Listed below are 7 crystals of space group P3m1 together with their formation energy, lattice parameter a and density. These values were obtained from PBE+D3(BJ) calculations in GPAW.

```
crystal,formation energy (eV/atom),a (Å),density (g/cm³)
Mo4Te3Se4S,-0.55,3.337,7.395
Zr4HfSe5S5,-1.52,3.677,5.303
Ga8TeSe7,-0.52,3.818,5.084
W3SnSe7S,-0.42,3.304,8.434
AlInSbAs,-0.15,4.317,4.909
Na2Al2Se3S,-0.87,3.949,3.147
TaSnSe2S2,-0.55,3.497,6.722
```

The formation energy ranges from -1.52 eV/atom for Zr4HfSe5S5 to -0.15 eV/atom for AlInSbAs. From these data, no systematic connection between formation energy and density can be identified.